**Debye temperatures of crystals that contain selenium**

We calculate the Debye temperatures of 12 crystals that contain selenium with PET-MAD-S 1.6 in UPET 0.3.1 and collect the values in the table below. The mean atomic mass is not a result of the calculations but follows from the formula.

| crystal | structure | mean atomic mass (u) | elastic Debye temperature (K) |
|---|---|---|---|
| Cd6Te5Se | Cmmm | 116.0 | 212 |
| CsSbSe2 | P2/c | 103.2 | 94 |
| Li3TlSe3 | Pm-3m | 66.0 | 246 |
| Ga2In2SeS3 | Pm | 68.0 | 241 |
| SnBi2Se4 | Cmme | 121.8 | 202 |
| Pd2Sb2TeSe | P2_1 | 110.5 | 226 |
| SnPb5Se3S3 | Cm | 124.0 | 197 |
| MgCu2Se2 | P-4m2 | 61.9 | 277 |
| Pb4TeSeS2 | P2/m | 137.4 | 187 |
| HgSe | zinc blende | 139.8 | 138 |
| GaInCu2Se4 | I-42m | 78.4 | 244 |
| LiIn2BiSe2 | I-4m2 | 100.6 | 183 |

MgCu2Se2 has the highest Debye temperature in the table, 277 K, and CsSbSe2 the lowest, 94 K. Crystals with a higher mean atomic mass mostly have a lower Debye temperature. SnPb5Se3S3 and CsSbSe2 go against this tendency: SnPb5Se3S3 has the higher mean atomic mass (124.0 u against 103.2 u), yet its Debye temperature is higher (197 K against 94 K).